**Table of ionisation energy, electron affinity and band gap for films with (11-20) faces**

Calculations with PBE in Quantum ESPRESSO 7.5 give the ionisation energy, electron affinity and band gap listed below for 13 films with (11-20) faces.

| crystal | crystal structure | film | ionisation energy (eV) | electron affinity (eV) | band gap (eV) |
|---|---|---|---|---|---|
| CaAl2SiPb(11-20) | P3m1 | 8.7 Å | 3.696 | 3.500 | 0.196 |
| TiSiC2(11-20) | P3m1 | 8.0 Å | 4.399 | 3.618 | 0.781 |
| SiPbC2(11-20) | P6_3mc | 3.4 Å | 4.739 | 4.213 | 0.526 |
| LaAgO2(11-20) | R-3m | 3.8 Å | 4.740 | 1.996 | 2.745 |
| AlInSbAs(11-20) | R3m | 8.8 Å | 4.944 | 4.017 | 0.927 |
| Al3Ga2SbAs4(11-20) | R3m | 8.2 Å | 5.039 | 4.061 | 0.978 |
| GaInN2(11-20) | R3m | 8.5 Å | 5.231 | 4.638 | 0.592 |
| Si3Sn(11-20) | P3m1 | 4.1 Å, H-capped | 5.502 | 2.865 | 2.637 |
| Al2PN(11-20) | P3m1 | 3.5 Å | 5.692 | 3.074 | 2.618 |
| CdHgSeS(11-20) | P3m1 | 6.5 Å | 5.832 | 4.380 | 1.453 |
| ZnSe(11-20) | wurtzite | 4.0 Å | 6.028 | 3.331 | 2.697 |
| RbClO3(11-20) | R3m | 12.1 Å | 6.344 | 1.133 | 5.210 |
| ScGaO3(11-20) | R-3 | 10.4 Å | 6.554 | 3.472 | 3.083 |

Crystals with a higher ionisation energy tend to have a larger band gap as well. An exception is found in CdHgSeS(11-20) and LaAgO2(11-20): although the ionisation energy of CdHgSeS(11-20) is higher (5.832 eV against 4.740 eV), its band gap is smaller than that of LaAgO2(11-20) (1.453 eV against 2.745 eV). The band gap ranges from 0.196 eV for CaAl2SiPb(11-20) to 5.210 eV for RbClO3(11-20).